The calculations used SCAN as implemented in VASP 6.6.1. They were carried out for 12 crystals of space group Pmmm. The table gives the resulting densities of states near the Fermi level. Each crystal structure was first relaxed with PBE. The present values were calculated afterwards. Unlike the other columns, the mean atomic mass is fixed by the formula.

```
crystal      DOS within 0.2 eV of the Fermi level (states/eV per atom)  mean atomic mass (u)
Ti3TaSi2Ge2                                                      0.542                 65.75
CaNiSO                                                           0.201                 36.71
ZrHfTi2N4                                                        0.402                 52.68
TiVSi2                                                           0.624                 38.74
Ti3NbSi4                                                         0.544                 43.61
Zr2TiVSi4                                                        0.472                 49.20
Ta2ZnPb                                                          0.517                158.62
Hf2TiMoSi4                                                       0.511                 76.64
ZrTiSi2                                                          0.460                 48.82
Ta2ZnSi                                                          0.413                113.84
Ni3Pt                                                            1.171                 92.79
MnFeCo5Pt                                                        0.557                 75.07
```

Sorting the crystals by density of states near the Fermi level does not put them in any clear order of mean atomic mass. The highest density of states near the Fermi level in the table belongs to Ni3Pt, with 1.171 states/eV per atom. The lowest belongs to CaNiSO, with 0.201 states/eV per atom.